Each row gives maximum shift of a host atom and defect formation energy for one of 13 point defects in crystals that contain bromine. The values come from PET-OMat-S+D3(BJ) calculations in UPET 0.3.1.

| crystal | crystal structure | defect | max. shift of a host atom (Å) | defect formation energy (eV) |
|---|---|---|---|---|
| CsGeIBr2 | Amm2 | Br interstitial, cell of 31 atoms | 1.716 | -0.7 |
| NaBr | R-3m | Br vacancy, +1.5% biaxial strain in the (111) plane, cell of 31 atoms | 0.149 | 4.2 |
| K2BrCl | P4/mmm | Li interstitial, cell of 33 atoms | 0.481 | 0.4 |
| BeBr2 | Ibam | Xe interstitial, cell of 31 atoms | 1.764 | 2.3 |
| SnPb2I4Br2 | P3m1 | Pb vacancy (next to 3 Br and 3 I), cell of 35 atoms | 0.265 | 3.4 |
| ThCa2HfBr12 | Pmm2 | Br vacancy (site 8 of 8), cell of 31 atoms | 0.698 | 2.8 |
| Ag4Br3Cl | Pm-3m | Cl interstitial, cell of 33 atoms | 0.957 | 0.1 |
| AgBr | rock salt | Ag vacancy, cell of 31 atoms | 0.045 | 0.1 |
| Na2ZnBr4 | Pnma | Na vacancy (site 2 of 2), cell of 27 atoms | 0.222 | 4.0 |
| Li5BrCl4 | I4/mmm | Br-on-Cl antisite (site 2 of 2), cell of 50 atoms | 0.094 | 0.6 |
| Sb4AsTe4Br | – | Te vacancy (site 2 of 4), sheet, cell of 19 atoms | 1.143 | 1.3 |
| AlCuBrN | I2_12_12_1 | Li interstitial, +1.6% biaxial strain in the (001) plane, cell of 33 atoms | 0.198 | -0.5 |
| BiBrO | P4/nmm | Br vacancy, cell of 23 atoms | 0.059 | 2.8 |

No clear link between the defect formation energy and the maximum shift of a host atom is seen here. For the Br vacancy in NaBr the defect formation energy is 4.2 eV, the highest value here. For the Br interstitial in CsGeIBr2 it is -0.7 eV, the lowest value.

Each defect is neutral. Its energy assumes that atoms are exchanged with the pure elements.